## A table of volume per atom and density for crystals of space group P-62m

To get a feel for how such data can be read, we start from a table of 8 crystals of space group P-62m. Their volume per atom and density were calculated with PBE in VASP 6.6.1. We should keep in mind that the mean atomic mass is fixed by the formula and is therefore not a calculated result. Volumes from PBE tend to be slightly too large compared with measurements. As a result, the densities are usually a little too low.

| crystal | volume per atom (Å³) | mean atomic mass (u) | density (g/cm³) |
|---|---|---|---|
| Al3S4I | 30.3 | 42.0 | 2.30 |
| Ga2Ge2Se3 | 47.2 | 74.5 | 2.62 |
| Al3B2As | 17.3 | 29.6 | 2.84 |
| Mg3Sn2N2 | 25.1 | 48.3 | 3.20 |
| Rb2Ag3 | 50.4 | 98.9 | 3.26 |
| La2O3 | 23.0 | 65.2 | 4.70 |
| MoTe5 | 32.9 | 122.3 | 6.17 |
| Bi2Te5 | 33.5 | 150.9 | 7.49 |

The mean atomic mass and the volume per atom generally go up together here: where the mean atomic mass is higher, the volume per atom is usually larger too. We should not expect the rule to hold for every pair. For La2O3 and Al3S4I, the mean atomic mass values are 65.2 u and 42.0 u, so La2O3 has the higher one, but the volume per atom values are 23.0 Å³ and 30.3 Å³, and the volume per atom of La2O3 is smaller. Of all the crystals listed, Rb2Ag3 has the largest volume per atom (50.4 Å³) and Al3B2As the smallest (17.3 Å³).